Crystals of four elements compared by formation energy, mean nearest-neighbour distance and density

Collected here are 10 crystals of four elements together with their formation energy, mean nearest-neighbour distance and density, as calculated in VASP with PBEsol.

| crystal | structure | formation energy (eV/atom) | mean nearest-neighbour distance (Å) | density (g/cm³) |
|---|---|---|---|---|
| GeBiSbTe4 | C2/m | -0.0164 | 2.99 | 7.3 |
| NbPt4W6Mo | Pm | -0.0530 | 2.68 | 18.4 |
| FeCo2PdB4 | Pm | -0.3372 | 1.96 | 8.2 |
| CoNiSiGe | Pmc2_1 | -0.4772 | 2.28 | 7.4 |
| Al4Ga2AsP5 | Cm | -0.4939 | 2.37 | 3.2 |
| HfSiCN | R3m | -0.5756 | 2.07 | 9.7 |
| YPt2PbP | P4/nmm | -0.6477 | 2.65 | 12.0 |
| Zr2HfTiSe8 | R3m | -1.0019 | 2.63 | 7.0 |
| YSc4Ga2N7 | Cm | -1.4510 | 2.12 | 5.3 |
| SrHfPb2O6 | Fm-3m | -1.6897 | 2.26 | 8.0 |

Among these crystals, Al4Ga2AsP5 has the lowest density, 3.2 g/cm³, and NbPt4W6Mo the highest, 18.4 g/cm³. In this table, the formation energy and the density show no clear relation to each other.